The values in the table come from PET-OMat-S calculations in UPET 0.3.1 and give the distance to the site's neighbours and change in volume per atom of 9 point defects in crystals that contain nitrogen.

| crystal | crystal structure | defect | mean distance to neighbours (Å) | change in volume (%) |
|---|---|---|---|---|
| Ti4Al2CN | P-3m1 | 12.5% Ga | 2.947 | -0.122 |
| Al3AsN2 | I-4m2 | 11.1% Se, −0.75% biaxial strain in the (001) plane | 2.422 | -0.225 |
| ScN | I4/mmm | Si-doped, −1% biaxial strain in the (001) plane, cell of 32 atoms | 2.405 | 2.311 |
| TaNbCN | P3m1 | 25% H | 2.303 | 0.414 |
| GaInN2 | P3m1 | Pb-doped, cell of 36 atoms | 2.267 | 2.710 |
| TiNb2N3 | Cmcm | 25% Hf | 2.225 | 1.141 |
| Sc5InN6 | Cmmm | Mn-doped, cell of 24 atoms | 2.183 | -2.192 |
| TiNbCN | P-6m2 | 16.7% Mn | 2.061 | -0.342 |
| Si2N2O | Cmc2_1 | 12.5% Ga | 1.881 | 2.940 |

The distance to the site's neighbours ranges from 1.881 Å for Si2N2O with 12.5% Ga to 2.947 Å for Ti4Al2CN with 12.5% Ga. We find no clear connection between the distance to the site's neighbours and the change in volume per atom of these crystals. With 2.303 Å and 2.267 Å, the distance to the site's neighbours of TaNbCN with 25% H and Pb-doped GaInN2 is almost equal, while the change in volume per atom is 0.414 % for TaNbCN with 25% H and 2.710 % for Pb-doped GaInN2.